This page collects calculated formation energy and band gap for 10 crystals of 5 elements. The calculations used WC as implemented in SIESTA 5.4.2. Measured band gaps are usually larger than those from WC.

| crystal | structure | formation energy (eV/atom) | band gap (eV) |
|---|---|---|---|
| KLaHfTiO6 | F-43m | -3.368 | 2.3 |
| AlGa2InAs2N2 | Pc | -0.361 | 0.0 |
| Cu2AgAuPd2Sn2 | Pm | -0.170 | 0.0 |
| Ti2Al2Ni2CuRu | P4mm | -0.520 | 0.0 |
| Ta2W2Te6SeS | Pm | -0.278 | 0.0 |
| HfTiSiGeO8 | I-4m2 | -2.890 | 2.8 |
| TaNb3Zn2Ge4Sb2 | I4mm | -0.069 | 0.0 |
| Ba2SrHfTi2O9 | P3m1 | -3.530 | 2.1 |
| BaSrCoNiO5 | Pmmm | -1.974 | 0.0 |
| ScAlGaInSe6 | R3 | -0.874 | 0.8 |

The formation energy is highest for TaNb3Zn2Ge4Sb2 and lowest for Ba2SrHfTi2O9, with values of -0.069 eV/atom and -3.530 eV/atom. Crystals with a higher formation energy mostly have a smaller band gap. An exception appears with HfTiSiGeO8, whose formation energy of -2.890 eV/atom exceeds that of Ba2SrHfTi2O9 (-3.530 eV/atom). Its band gap, 2.8 eV, is nevertheless larger than that of Ba2SrHfTi2O9, 2.1 eV. The 3 crystals that contain hafnium have a mean formation energy of -3.263 eV/atom, the others one of -0.607 eV/atom.